Results for crystals of space group Imma that contain nitrogen: lattice parameter a, band gap and formation energy

Each of the 10 crystals of space group Imma that contain nitrogen in the table has been treated with PBE in VASP, and the lattice parameter a, band gap and formation energy given there are the results of these calculations.

| crystal | a (Å) | band gap (eV) | formation energy (eV/atom) |
|---|---|---|---|
| Zr3TiN2 | 6.49 | 0.0 | -1.24 |
| Zr2SnN4 | 6.41 | 1.3 | -0.87 |
| ZrNbN2 | 6.40 | 0.0 | -1.33 |
| Hf2SnN4 | 6.38 | 1.5 | -0.95 |
| Zr2HfTiN4 | 6.38 | 0.0 | -1.73 |
| TiNbN2 | 6.15 | 0.0 | -1.31 |
| Ge2SnN4 | 6.07 | 0.5 | 0.20 |
| Zr3NbN4 | 4.55 | 0.0 | -1.56 |
| Sc3GaN4 | 4.49 | 0.4 | -1.39 |
| Nb2CN | 4.43 | 0.0 | -0.83 |

Ordering the crystals by lattice parameter a does not bring any clear order into their values of band gap.